# Table of ionisation energy and band gap for sheets that contain tungsten

This table gathers calculated ionisation energy and band gap for 6 sheets that contain tungsten. The calculations were done in Quantum ESPRESSO with LDA.

| crystal | form | ionisation energy (eV) | band gap (eV) |
|---|---|---|---|
| WMoS4 | single layer | 6.053 | 1.9 |
| WMoSe3S | single layer | 5.579 | 1.7 |
| WS2 | turned 180°, S over a hollow | 5.543 | 1.5 |
| WMoSe4 | single layer | 5.462 | 1.6 |
| WSe2 | 2 layers | 5.208 | 1.3 |
| WMoTe4 | single layer | 5.001 | 1.2 |

The band gap and the ionisation energy mostly rise together here. Not every pair fits. WMoSe4 has a band gap of 1.6 eV and WS2 one of 1.5 eV, so the band gap of WMoSe4 is larger, but the ionisation energy of WMoSe4 is lower: 5.462 eV, compared with 5.543 eV for WS2. WMoS4 has the highest ionisation energy here, 6.053 eV, while WMoTe4 has the lowest ionisation energy, 5.001 eV.